Below, the surface energy and mean nearest-neighbour distance are listed for 14 films that contain indium. These values were obtained from calculations with SevenNet-0 in SevenNet.

```json
[
  {"crystal": "Al2GaInN4(010)", "crystal structure": "Cm", "film": "4.8 Å", "surface energy (J/m²)": 1.598, "mean nearest-neighbour distance (Å)": 1.8805},
  {"crystal": "ScIn2Cu3O6(010)", "crystal structure": "C2/m", "film": "4.9 Å", "surface energy (J/m²)": 0.776, "mean nearest-neighbour distance (Å)": 1.8921},
  {"crystal": "AlInS3(10-10)", "crystal structure": "R-3", "film": "5.5 Å", "surface energy (J/m²)": 0.119, "mean nearest-neighbour distance (Å)": 2.2786},
  {"crystal": "Al2GaIn2P5(11-20)", "crystal structure": "R3m", "film": "8.0 Å", "surface energy (J/m²)": 0.606, "mean nearest-neighbour distance (Å)": 2.3873},
  {"crystal": "AlIn2P3(100)", "crystal structure": "I-4m2", "film": "6.1 Å", "surface energy (J/m²)": 0.614, "mean nearest-neighbour distance (Å)": 2.4596},
  {"crystal": "GaIn2P3(100)", "crystal structure": "I-4m2", "film": "10.1 Å", "surface energy (J/m²)": 0.558, "mean nearest-neighbour distance (Å)": 2.4635},
  {"crystal": "AlInAs2(11-20)", "crystal structure": "R3m", "film": "6.2 Å", "surface energy (J/m²)": 0.467, "mean nearest-neighbour distance (Å)": 2.4995},
  {"crystal": "In3As2P(110)", "crystal structure": "C222_1", "film": "17.1 Å", "surface energy (J/m²)": 0.587, "mean nearest-neighbour distance (Å)": 2.6206},
  {"crystal": "InAs(110)", "crystal structure": "zinc blende", "film": "6.5 Å", "surface energy (J/m²)": 0.404, "mean nearest-neighbour distance (Å)": 2.6598},
  {"crystal": "In3Sb2P(010)", "crystal structure": "Imm2", "film": "13.4 Å", "surface energy (J/m²)": 0.282, "mean nearest-neighbour distance (Å)": 2.6824},
  {"crystal": "ScInSe2(11-20)", "crystal structure": "R3m", "film": "9.6 Å", "surface energy (J/m²)": 0.416, "mean nearest-neighbour distance (Å)": 2.7151},
  {"crystal": "InSb(11-20)", "crystal structure": "wurtzite", "film": "11.7 Å", "surface energy (J/m²)": 0.291, "mean nearest-neighbour distance (Å)": 2.8454},
  {"crystal": "InBi(110)", "crystal structure": "zinc blende", "film": "12.1 Å", "surface energy (J/m²)": 0.298, "mean nearest-neighbour distance (Å)": 2.9121},
  {"crystal": "InTe(001)", "crystal structure": "rock salt", "film": "18.9 Å", "surface energy (J/m²)": 0.087, "mean nearest-neighbour distance (Å)": 3.0341}
]
```

The surface energy is highest for Al2GaInN4(010) (1.598 J/m²) and lowest for InTe(001) (0.087 J/m²). The surface energy and the mean nearest-neighbour distance broadly run in opposite directions: the crystals with a higher surface energy mostly have a smaller mean nearest-neighbour distance.

Against this tendency, In3As2P(110) has a higher surface energy than AlInS3(10-10) (0.587 J/m² against 0.119 J/m²) and still a larger mean nearest-neighbour distance (2.6206 Å against 2.2786 Å). The mean surface energy is 0.921 J/m² among the 3 crystals that contain gallium and 0.395 J/m² among the others.